### Computed maximum atomic spin moment and volume per atom of crystals that contain oxygen

Values of maximum atomic spin moment and volume per atom were calculated for 10 crystals that contain oxygen using SCAN in VASP 6.6.1 and are tabulated here. The column for mean atomic mass is derived from the formula of each crystal and involves no calculation.

| crystal | structure | mean atomic mass (u) | max. spin moment of an atom (μB) | volume per atom (Å³) |
|---|---|---|---|---|
| CsFeMo2O8 | P-3m1 | 42.4 | 4.160 | 18.6 |
| CrO | P4_2/mmc | 34.0 | 3.352 | 11.5 |
| Sr2CrWO6 | P4/mmm | 50.7 | 2.662 | 12.1 |
| NiWPb2O6 | Fm-3m | 75.3 | 1.703 | 12.3 |
| SrNiWPbO6 | F-43m | 63.3 | 1.698 | 12.3 |
| Sr2NiWO6 | Fm-3m | 51.4 | 1.693 | 12.2 |
| Sr2HfRuO6 | P4/mmm | 55.1 | 1.421 | 12.9 |
| Sr2TiRuO6 | I4/m | 42.0 | 1.414 | 12.0 |
| NbV3O8 | Cmmm | 31.1 | 1.379 | 10.3 |
| Ba2LaIrO6 | R-3 | 70.2 | 1.193 | 15.7 |

The largest and smallest values of maximum atomic spin moment are found for CsFeMo2O8 (4.160 μB) and Ba2LaIrO6 (1.193 μB) respectively. Sorting by maximum atomic spin moment does not produce any recognizable order in the volume per atom.